## Calculated Fermi velocity and density of states near the Fermi level for crystals of space group P4/mmm

Using FLEUR MaX-R8.1 and PW91, we determined the Fermi velocity and density of states near the Fermi level of 9 crystals of space group P4/mmm. The table summarizes these results. Structural relaxation had been performed beforehand with PBEsol. The mean atomic mass was not a result of the calculations but followed from the chemical formula.

```
crystal,mean Fermi velocity (×10⁵ m/s),DOS within 0.2 eV of the Fermi level (states/eV per atom),mean atomic mass (u)
NiRuSi2,4.798,0.34,54
NbCo2Cu,1.756,0.65,69
TaMo3,6.908,0.50,117
Al2NiCu,8.821,0.22,44
ZnAlW2,5.443,0.65,115
NbInNi2,3.108,0.73,81
TiRu2W,4.459,0.72,108
CaCuO2,6.733,0.17,34
VZn2Au,4.078,0.59,95
```

The highest Fermi velocity in the table was found for Al2NiCu, at 8.821 ×10⁵ m/s, and the lowest for NbCo2Cu, at 1.756 ×10⁵ m/s. The Fermi velocity tended to fall as the density of states near the Fermi level rose. One deviation concerned ZnAlW2 and VZn2Au. Although ZnAlW2 had the higher density of states near the Fermi level, with 0.65 states/eV per atom against 0.59 states/eV per atom, its Fermi velocity (5.443 ×10⁵ m/s) was higher than that of VZn2Au (4.078 ×10⁵ m/s).